Maximum atomic spin moment and maximum gap near the Fermi level of point defects in crystals that contain arsenic

Here we compare 6 point defects in crystals that contain arsenic. For each one the table gives the maximum atomic spin moment and maximum gap near the Fermi level. The values come from TPSS calculations in VASP. r2SCAN provides the relaxed structures. The calculations here start from them.

| crystal | crystal structure | defect | max. spin moment of an atom (μB) | max. gap near the Fermi level (eV) |
|---|---|---|---|---|
| K2AgAs | Cmcm | 25% Sn | 0.34 | 0.572 |
| MgSiAs2 | I-42d | Ge-doped, cell of 32 atoms | 0.28 | 0.633 |
| Al5As2P3 | I-4m2 | As vacancy, cell of 49 atoms | 0.04 | 0.685 |
| Al4SbAs2P | P3m1 | Al vacancy (next to 4 As), cell of 31 atoms | 0.23 | 0.719 |
| AlAs | wurtzite | As vacancy, cell of 47 atoms | 0.13 | 1.023 |
| Al4As3P | P-43m | P vacancy, cell of 31 atoms | 0.04 | 1.301 |

The mean maximum atomic spin moment is 0.10 μB for the 3 crystals that contain phosphorus and 0.25 μB for all others. The table shows a trend. The maximum atomic spin moment is usually smaller in crystals whose maximum gap near the Fermi level is larger. The As vacancy in Al5As2P3 has a maximum gap near the Fermi level of 0.685 eV and a maximum atomic spin moment of 0.04 μB. The As vacancy in AlAs has a larger maximum gap near the Fermi level, 1.023 eV. Its maximum atomic spin moment, 0.13 μB, is nonetheless larger. This pair goes against the trend.